## Comparing electron affinity, minimum direct gap and ionisation energy across films with (110) faces

Below are 14 films with (110) faces. Their electron affinity, minimum direct gap and ionisation energy come from calculations with PBEsol, run in CP2K.

```
crystal         crystal structure                     film  electron affinity (eV)  minimum direct gap (eV)  ionisation energy (eV)
Ga5Sb2As3(110)                  –  10 Å, Sb at the surface                     4.2                     0.62                     4.4
AlGa2Sb3(110)              C222_1                   11.6 Å                     4.0                     0.53                     4.6
In2SbP(110)                     –    9 Å, P at the surface                     4.3                     0.51                     4.8
SiC(110)              zinc blende          9.2 Å, H-capped                     3.0                     1.97                     5.0
BC2N(110)                  P222_1                   10.2 Å                     5.2                     0.27                     5.4
InN(110)              zinc blende                    3.5 Å                     4.3                     1.19                     5.5
InP(110)              zinc blende                    4.2 Å                     3.8                     1.89                     5.6
LiI(110)                        –  10 Å, Li at the surface                     2.1                     3.50                     5.6
Li3Cu2I5(110)                   –  10 Å, Cu at the surface                     4.3                     1.38                     5.6
Ba2LiReO6(110)              Fm-3m                    8.6 Å                     4.0                     1.69                     5.7
Al2AsP(110)                     –    8 Å, P at the surface                     4.6                     1.53                     5.7
TiSnS4(110)                  Imma                    5.1 Å                     5.6                     0.58                     6.1
Li3ICl2(110)               I4/mmm                   13.7 Å                     1.7                     4.89                     6.4
SrF2(110)                fluorite                    4.1 Å                     1.0                     6.02                     7.1
```

The largest minimum direct gap in this set belongs to SrF2(110), and the smallest minimum direct gap belongs to BC2N(110). Their values are 6.02 eV and 0.27 eV. Compare the columns for minimum direct gap and electron affinity. Where the minimum direct gap is larger, the electron affinity is mostly smaller. Not every pair fits. Compare Al2AsP(110) (minimum direct gap 1.53 eV, electron affinity 4.6 eV) with AlGa2Sb3(110) (minimum direct gap 0.53 eV, electron affinity 4.0 eV). The minimum direct gap is larger for Al2AsP(110), and yet the electron affinity is larger. Averaged over the 3 crystals that contain iodine, the minimum direct gap is 3.26 eV. Averaged over all other crystals, it is 1.53 eV.